Using PBE+U in VASP 6.6.1, we calculated the lattice parameter a and net spin moment per atom of 10 crystals of space group P-6 that contain arsenic, and the results are collected in the table below.

| crystal | a (Å) | net moment per atom (μB) |
|---|---|---|
| Eu2Ni12As4P3 | 9.32 | 0.004 |
| Eu2Ag12As7 | 10.77 | 0.662 |
| Eu2Co3Ni9As7 | 9.46 | 0.004 |
| EuScCu12As7 | 9.87 | 0.331 |
| Eu2Fe12As4P3 | 9.46 | 0.127 |
| Gd2Mn9Cr3As7 | 9.92 | 0.547 |
| Eu2Mn9Ru3As7 | 9.77 | 0.171 |
| Gd2Ni12As7 | 9.36 | 0.000 |
| Eu2Co3Cu9As7 | 9.71 | 0.690 |
| Gd2Mn12As3P4 | 9.68 | 0.512 |

For lattice parameter a, Eu2Ag12As7 sits at the upper end of the table with 10.77 Å and Eu2Ni12As4P3 at the lower end with 9.32 Å. As a loose trend, the lattice parameter a is larger in those crystals whose net spin moment per atom is larger. One pair that breaks the pattern is Eu2Co3Cu9As7 and EuScCu12As7. Although Eu2Co3Cu9As7 has a larger net spin moment per atom (0.690 μB, compared with 0.331 μB for EuScCu12As7), its lattice parameter a is smaller (9.71 Å, compared with 9.87 Å). Averaged over the 3 crystals that contain nickel, the lattice parameter a is 9.38 Å. For the others, it is 9.88 Å.